For 6 crystals of space group I4/mcm, lattice parameter c and density were calculated with rev-vdW-DF2, using VASP. The results are collected below.

```
crystal	c (Å)	density (g/cm³)
TiSb2	5.776	7.47
CdGeS2	5.867	3.99
GaInSe2	6.381	5.55
GaInTe2	6.803	6.10
CdGeSe2	6.910	6.24
CdGeTe2	6.969	6.51
```

The lattice parameter c ranges from 5.776 Å for TiSb2 to 6.969 Å for CdGeTe2. No consistent trend connects the lattice parameters c to the densities in this set. The series CdGeS2 5.867 Å, CdGeSe2 6.910 Å, CdGeTe2 6.969 Å replaces one element by the one below it in its group, and the lattice parameter c increases every time.